# The Young's modulus, transverse speed of sound, Poisson's ratio and volume per atom of crystals of space group P4/nmm

The Young's modulus, transverse speed of sound, Poisson's ratio and volume per atom of 6 crystals of space group P4/nmm were calculated with PBE by means of CP2K 2026.2. The values are reported in the table below.

| crystal | Young's modulus (GPa) | transverse speed of sound (km/s) | Poisson's ratio | volume per atom (Å³) |
|---|---|---|---|---|
| WSiAs | 211.1 | 2.84 | 0.291 | 15.663 |
| LaHS | 106.2 | 2.83 | 0.274 | 18.247 |
| ZrSeO | 195.4 | 3.37 | 0.273 | 15.272 |
| WO3 | 229.5 | 3.67 | 0.249 | 14.046 |
| SrCaH4 | 67.3 | 3.41 | 0.210 | 15.251 |
| ZrSiSe | 130.2 | 3.04 | 0.210 | 18.683 |

A tendency is seen for the volume per atom to decrease as the transverse speed of sound increases: crystals with a higher transverse speed of sound mostly show a smaller volume per atom. The tendency does not hold for ZrSiSe and WSiAs. Here ZrSiSe has the higher transverse speed of sound (3.04 km/s, against 2.84 km/s for WSiAs), but its volume per atom, 18.683 Å³, is larger than the 15.663 Å³ found for WSiAs. The densities from PBE are usually slightly too low, because the volumes it gives are usually slightly larger than measured.